**Computed distance to the site's neighbours and substitution energy for point defects in crystals that contain manganese**

For 13 point defects in crystals that contain manganese, the table gives the distance to the site's neighbours and substitution energy obtained from PBEsol calculations in the unnamed code.

| crystal | crystal structure | defect | mean distance to neighbours (Å) | substitution energy (eV) |
|---|---|---|---|---|
| MnAl12 | Im-3 | Cd-doped, cell of 26 atoms | 2.830 | 0.6 |
| MnCdTe2 | Cm | Br-doped, cell of 32 atoms | 2.806 | 0.3 |
| MnSb | NiAs type | Cr-doped, cell of 32 atoms | 2.695 | 0.2 |
| MnAl2FeRh4 | P4/mmm | Zn-doped, cell of 32 atoms | 2.600 | 1.3 |
| MnAlGe | P4/nmm | Ni-doped, cell of 24 atoms | 2.571 | 0.3 |
| MnZnS2 | P4/mmm | Cu-doped, cell of 32 atoms | 2.504 | 0.3 |
| MnNi9Pt2 | Cmmm | Cu-doped, cell of 24 atoms | 2.499 | 0.4 |
| MnRhSb | half-Heusler | Si-doped, cell of 24 atoms | 2.445 | 0.1 |
| MnNiP | P-62m | C-doped, cell of 27 atoms | 2.314 | 2.9 |
| MnSnO3 | R3c | Ge-doped, cell of 40 atoms | 1.964 | 0.3 |
| MgMn2O8 | – | W-doped, sheet, cell of 33 atoms | 1.778 | −1.5 |
| MnCN2 | R-3m | P-doped, cell of 32 atoms | 1.619 | 2.1 |
| MnHO2 | P2_1/c | F-doped, cell of 32 atoms | 1.543 | 0.1 |

The substitution energy ranges from −1.5 eV for W-doped MgMn2O8 to 2.9 eV for C-doped MnNiP. In this table, the substitution energy and the distance to the site's neighbours show no clear relation. The 3 crystals that contain oxygen have a mean substitution energy of −0.4 eV, the others one of 0.8 eV. For the defects, which are neutral, the energies assume that atoms are exchanged with the pure elements.